Point defects in crystals that contain sulfur, with calculated distance to the site's neighbours, change in volume per atom and gap between filled and empty levels

Calculations with HSE06+D3 in VASP gave the distance to the site's neighbours, change in volume per atom and gap between filled and empty levels of the 8 point defects in crystals that contain sulfur listed here.

| crystal | crystal structure | defect | mean distance to neighbours (Å) | change in volume (%) | gap between filled and empty levels (eV) |
|---|---|---|---|---|---|
| GaS | R-3m | 25% Al | 2.3550 | -0.156 | 2.38 |
| SiS2 | CdI2 type | 2.08% Se | 2.4093 | 0.495 | 2.16 |
| P2S7 | P-1 | Sb-doped, cell of 36 atoms | 2.4893 | 1.734 | 1.70 |
| SnS2 | P6_3mc | 12.5% Se | 2.5217 | -0.898 | 1.75 |
| HgS | P3_221 | 16.7% Cd | 2.5526 | -2.335 | 2.40 |
| Sb2AsS2 | C2/m | In-doped, cell of 30 atoms | 2.5734 | 0.747 | 1.02 |
| Sb2S3 | Pnma | As-doped, cell of 40 atoms | 2.6685 | 0.679 | 0.89 |
| Bi2Te2S | R-3m | Si-doped, cell of 35 atoms | 2.9660 | -1.095 | 0.45 |

A larger distance to the site's neighbours mostly went together with a smaller gap between filled and empty levels. An exception was HgS with 16.7% Cd: its distance to the site's neighbours of 2.5526 Å was larger than the 2.4093 Å of SiS2 with 2.08% Se, yet its gap between filled and empty levels, 2.40 eV, was larger than that of SiS2 with 2.08% Se, 2.16 eV. For HgS with 16.7% Cd the distance to the site's neighbours came to 2.5526 Å and for In-doped Sb2AsS2 to 2.5734 Å, almost the same, yet the gap between filled and empty levels was 2.40 eV for HgS with 16.7% Cd and 1.02 eV for In-doped Sb2AsS2.